The data set covers 9 crystals that contain nickel. For each of them the Debye temperature and net spin moment per atom were calculated in VASP with PBEsol, and the results are listed in the table.

| crystal | structure | elastic Debye temperature (K) | net moment per atom (μB) |
|---|---|---|---|
| Fe2NiPt | Pmmm | 408.2 | 1.6 |
| MgNi3O4 | Pm-3m | 630.9 | 0.0 |
| Mg3NiO4 | Pm-3m | 805.6 | 0.0 |
| CoNiSi | half-Heusler | 228.5 | 0.4 |
| Ni3Pd | Pmmm | 432.6 | 0.6 |
| BaSrNiMoO6 | F-43m | 496.0 | 0.2 |
| Co2NiAg | P4/mmm | 417.9 | 1.0 |
| ZnNi3 | Cu3Au type | 426.6 | 0.3 |
| NiPd3 | Cu3Au type | 342.7 | 0.3 |

The net spin moments per atom and Debye temperatures in the table broadly move in opposite directions, so that a crystal with a larger net spin moment per atom usually has a lower Debye temperature. Set against NiPd3, Ni3Pd breaks the pattern: with 0.6 μB its net spin moment per atom is larger than the 0.3 μB of NiPd3, but with 432.6 K its Debye temperature is higher than the 342.7 K of NiPd3. The 3 crystals that contain oxygen have a mean Debye temperature of 644.2 K, compared with 376.1 K for the rest. The Debye temperature ranges from 228.5 K for CoNiSi up to 805.6 K for Mg3NiO4.